### Crystals of space group P-31m compared by band gaps

Here we compare band gaps for 7 crystals of space group P-31m. The values come from calculations with LDA, run in Quantum ESPRESSO 7.5. The geometry was not relaxed here. That step used PBEsol beforehand. The formula fixes the mean atomic mass. It is not an output of the calculations.

| crystal | band gap (eV) | mean atomic mass (u) |
|---|---|---|
| CrIn2O6 | 0.50 | 42 |
| CaPbSb4O12 | 2.31 | 51 |
| BaSb2O6 | 2.95 | 53 |
| BaCaSb4O12 | 2.83 | 48 |
| Sn6O | 0.00 | 104 |
| Ti6O | 0.00 | 43 |
| SrCaSb4O12 | 2.81 | 45 |

Compare mean atomic mass with band gap. No clear pattern emerges in this table. Of the crystals listed, 4 contain antimony. On average their band gap is 2.73 eV, against 0.17 eV for the rest.